**Band gaps of crystals that contain antimony from calculation**

For 10 crystals that contain antimony, the band gaps listed here were calculated with vdW-DF-cx, using SIESTA. The structures used here had been relaxed beforehand with PBE. Mean atomic masses are taken from the formula rather than from the calculations.

```
crystal,structure,mean atomic mass (u),band gap (eV)
Sr4AlSbO8,C2/m,44.8,2.321
Al7SbAs3P3,P1,44.9,1.353
KMgSb,P4/nmm,61.7,1.338
BaCdSbF,P4/nmm,97.6,0.369
GaPb2SbO6,P4/mmm,70.2,0.205
Ga2SbAs,Pmc2_1,84.0,0.000
Ga4BSb3As2,R3m,80.5,0.000
AlGa4Sb3As2,R3m,82.1,0.000
KLaPt2Sb2,Pmm2,135.3,0.000
In4SbAs2P,Aem2,95.2,0.000
```

Despite almost equal mean atomic masses, 44.8 u for Sr4AlSbO8 and 44.9 u for Al7SbAs3P3, the two differ clearly in band gap: 2.321 eV against 1.353 eV. Broadly, the mean atomic mass and the band gap move in opposite directions, with some exceptions. For BaCdSbF, the mean atomic mass of 97.6 u exceeds the 80.5 u of Ga4BSb3As2, yet its band gap is larger, 0.369 eV against 0.000 eV, contrary to the trend. The 3 crystals that contain aluminium have a mean band gap of 1.225 eV, the others one of 0.273 eV.